For 8 crystals that contain zirconium, the table shows the minimum direct gap and mean nearest-neighbour distance. These were obtained from RPBE calculations in Quantum ESPRESSO. The mean atomic mass in the table was not calculated. It is taken from the formula.

| crystal | mean atomic mass (u) | minimum direct gap (eV) | mean nearest-neighbour distance (Å) |
|---|---|---|---|
| ZrHfO4 (I-4m2) | 55.6 | 4.292 | 2.09 |
| SrZrO3 (cubic perovskite) | 45.4 | 3.684 | 2.27 |
| ZrSiO4 (I-4m2) | 30.6 | 3.516 | 1.85 |
| BaZrO3 (cubic perovskite) | 55.3 | 3.439 | 2.31 |
| ZrGeO4 (I-4m2) | 38.0 | 3.084 | 1.96 |
| ZrTiO4 (I-4m2) | 33.8 | 2.476 | 2.01 |
| ZrTiPb2O6 (P4/mmm) | 64.9 | 1.751 | 2.18 |
| ZrSeO (P4/nmm) | 62.1 | 0.693 | 2.46 |

The mean nearest-neighbour distance ranges from 1.85 Å for ZrSiO4 to 2.46 Å for ZrSeO. The mean atomic mass and the mean nearest-neighbour distance tend to rise together. Where the mean atomic mass is higher, the mean nearest-neighbour distance is mostly larger too. The tendency fails for ZrHfO4 and SrZrO3. Of the two, ZrHfO4 has the higher mean atomic mass, with 55.6 u against 45.4 u. But the mean nearest-neighbour distance of ZrHfO4 is smaller: 2.09 Å against 2.27 Å.